Runs with PBEsol in VASP give the lattice parameter a, formation energy, lattice parameter b and density of states near the Fermi level of 9 crystals of space group Pm that contain silicon shown below.

| crystal | a (Å) | formation energy (eV/atom) | b (Å) | DOS within 0.2 eV of the Fermi level (states/eV per atom) |
|---|---|---|---|---|
| VNi2Ir3SiGe2 | 6.2658 | −0.27 | 3.33 | 0.619 |
| Co2Ru2Si3Ge | 5.6241 | −0.51 | 2.94 | 0.636 |
| Pd3PtSi3Ge | 5.5907 | −0.62 | 3.53 | 0.277 |
| PtIr2RuSi4 | 5.5681 | −0.74 | 3.17 | 0.256 |
| Zr3HfSi4 | 5.2597 | −1.00 | 3.77 | 0.247 |
| Hf2TiNbSi4 | 5.1095 | −0.81 | 3.70 | 0.419 |
| ZrTiTa2Si4 | 5.0538 | −0.71 | 3.72 | 0.477 |
| ZrV3Si2Ge2 | 4.9718 | −0.39 | 3.65 | 0.849 |
| Nb3IrSi4 | 4.8952 | −0.52 | 3.82 | 0.542 |

The density of states near the Fermi level ranges from 0.247 states/eV per atom for Zr3HfSi4 to 0.849 states/eV per atom for ZrV3Si2Ge2. As a rule, where the density of states near the Fermi level is higher, the formation energy is higher too. Compare Co2Ru2Si3Ge with VNi2Ir3SiGe2: the density of states near the Fermi level of Co2Ru2Si3Ge is higher at 0.636 states/eV per atom (against 0.619 states/eV per atom), but its formation energy of −0.51 eV/atom is lower than the −0.27 eV/atom of VNi2Ir3SiGe2. The 4 crystals that contain germanium have a mean density of states near the Fermi level of 0.595 states/eV per atom, the rest 0.388 states/eV per atom.